The density, density of states near the Fermi level and mean nearest-neighbour distance of 13 crystals of three elements follow. They were calculated with the unnamed code, using r2SCAN+rVV10+SOC.

| crystal | density (g/cm³) | DOS within 0.2 eV of the Fermi level (states/eV per atom) | mean nearest-neighbour distance (Å) |
|---|---|---|---|
| Mo6BC3 (Amm2) | 9.36 | 0.54 | 2.260 |
| TaWN2 (P3m1) | 13.27 | 0.73 | 1.962 |
| NiPdSi2 (Pmm2) | 7.23 | 0.27 | 2.351 |
| InAg2Ge (P4/mmm) | 8.91 | 0.31 | 2.953 |
| V6BC3 (Amm2) | 6.35 | 0.47 | 2.085 |
| Al3Co2Ru (P4/mmm) | 6.96 | 0.33 | 2.482 |
| InAg2Sn (P4/mmm) | 9.05 | 0.30 | 3.072 |
| Zr4CN3 (I4/mmm) | 7.10 | 0.27 | 2.289 |
| TiTaN (P4/nmm) | 10.70 | 0.42 | 2.097 |
| Ti3C2N (I4/mmm) | 5.10 | 0.25 | 2.134 |
| Ti6BC3 (Amm2) | 5.12 | 0.79 | 2.155 |
| WSiC2 (P6_3mc) | 8.47 | 0.32 | 1.927 |
| Ti4CN3 (I4/mmm) | 5.32 | 0.32 | 2.104 |

The density ranges from 5.10 g/cm³ for Ti3C2N to 13.27 g/cm³ for TaWN2. Sorting by density of states near the Fermi level gives no clear order in the density. Of the crystals listed, 7 contain carbon. Mean density: 6.69 g/cm³. Mean for the remainder: 9.35 g/cm³.